Table of formation energy and transverse speed of sound for crystals that contain oxygen

The table lists the formation energy and transverse speed of sound of 11 crystals that contain oxygen. All values were calculated with MACE-MPA-0 in MACE.

| crystal | structure | formation energy (eV/atom) | transverse speed of sound (km/s) |
|---|---|---|---|
| BaSrZr2O6 | Amm2 | -3.367 | 3.705 |
| Zn2PdPtO4 | R-3m | -0.897 | 2.241 |
| HfGeO4 | Fmmm | -2.571 | 1.861 |
| InAgO | P4/mmm | -0.307 | 0.935 |
| Al2Ga2SnO8 | C2/m | -2.395 | 3.842 |
| InCuO2 | P6_3/mmc | -1.276 | 2.299 |
| SrCaAu4O8 | I-4 | -1.202 | 2.121 |
| ScIn3Cu4O8 | C2/m | -1.573 | 2.429 |
| Mg4HfSiO8 | F-43m | -2.978 | 3.807 |
| KNaTaNbO6 | Pmmm | -2.690 | 4.284 |
| Zr3HfO8 | R-3m | -3.504 | 3.497 |

The transverse speed of sound and the formation energy tend to move in opposite directions. Where the transverse speed of sound is higher, the formation energy is mostly lower. Al2Ga2SnO8 does not fit the pattern when set beside Zr3HfO8. Its transverse speed of sound is higher (3.842 km/s against 3.497 km/s). Its formation energy is higher (-2.395 eV/atom against -3.504 eV/atom). The tendency also fails for InCuO2 and HfGeO4. Of the two, InCuO2 has the higher transverse speed of sound, 2.299 km/s against 1.861 km/s. Even so, its formation energy of -1.276 eV/atom is higher than the value of -2.571 eV/atom for HfGeO4. The mean formation energy is -1.052 eV/atom for the 3 crystals that contain indium. It is -2.450 eV/atom for the remaining crystals. The formation energy of InAgO is -0.307 eV/atom, the highest in the table. The formation energy of Zr3HfO8 is -3.504 eV/atom, the lowest.